Here are 12 films that contain potassium. For each I give the minimum direct gap, electron affinity and ionisation energy as I calculated them at the r2SCAN level with VASP 6.6.1. Before these calculations I had relaxed the crystal structures with PBE.

```
crystal            crystal structure    film  minimum direct gap (eV)  electron affinity (eV)  ionisation energy (eV)
K2HCl(11-20)                    R-3m   4.3 Å                     3.78                     0.5                   4.264
KBH4(110)                      F-43m   4.7 Å                     6.26                     0.8                   7.034
KCl(110)                   CsCl type  16.3 Å                     5.06                     0.8                   5.853
K2SiF6(110)                    Fm-3m   8.8 Å                     7.71                     1.1                   8.789
KNaCl2(11-20)                   R-3m  10.6 Å                     5.08                     1.2                   6.250
K2Si2Pb2O7(10-10)                P-3  14.9 Å                     3.54                     1.4                   4.916
KCaCO3F(11-20)                 P-6m2  12.9 Å                     4.63                     1.4                   6.053
KNaSe(100)                      Pnma   8.1 Å                     2.14                     1.4                   3.572
KI(110)                    CsCl type  12.3 Å                     3.76                     1.5                   5.282
K3P(0001)                   P6_3/mmc  10.1 Å                     0.60                     1.6                   2.059
KYS2(11-20)                     R-3m   4.1 Å                     3.56                     2.0                   5.592
K2PtF6(10-10)                  P-3m1  15.3 Å                     2.89                     3.4                   6.295
```

The spread in electron affinity is set by K2PtF6(10-10), at 3.4 eV, and K2HCl(11-20), at 0.5 eV. Where the minimum direct gap is larger, the electron affinity is mostly smaller. Compare K2SiF6(110) with K2HCl(11-20). The minimum direct gap of K2SiF6(110) is 7.71 eV, that of K2HCl(11-20) 3.78 eV, but the electron affinity of K2SiF6(110), 1.1 eV, is larger than that of K2HCl(11-20), 0.5 eV.